Worked example: formation energy and mean nearest-neighbour distance of crystals of space group R3m that contain sulfur

The table below lists the formation energy and mean nearest-neighbour distance of 11 crystals of space group R3m that contain sulfur. All values were calculated with PET-MAD-S 1.6 in UPET 0.3.1.

| crystal | formation energy (eV/atom) | mean nearest-neighbour distance (Å) |
|---|---|---|
| Cd2SeS | -0.7891 | 2.5740 |
| Zn5Te2S3 | -0.7779 | 2.4097 |
| SrGeS3 | -0.7056 | 2.6952 |
| Be3Hg2SeS4 | -0.6517 | 2.2329 |
| Pb5Te2Se2S | -0.6119 | 3.1106 |
| Sn2Pb3SeS4 | -0.5855 | 2.9605 |
| Sn3Pb4Se2S5 | -0.5766 | 2.9666 |
| CdHgS2 | -0.5259 | 2.5520 |
| Sn4Se7S | -0.4261 | 2.6801 |
| AgBiS2 | -0.2070 | 2.5961 |
| Sb2CS | 0.7316 | 2.2717 |

For Pb5Te2Se2S, the mean nearest-neighbour distance is largest in the table, at 3.1106 Å. For Be3Hg2SeS4, it is smallest, at 2.2329 Å. In this table, mean nearest-neighbour distance and formation energy are not related in any clear way.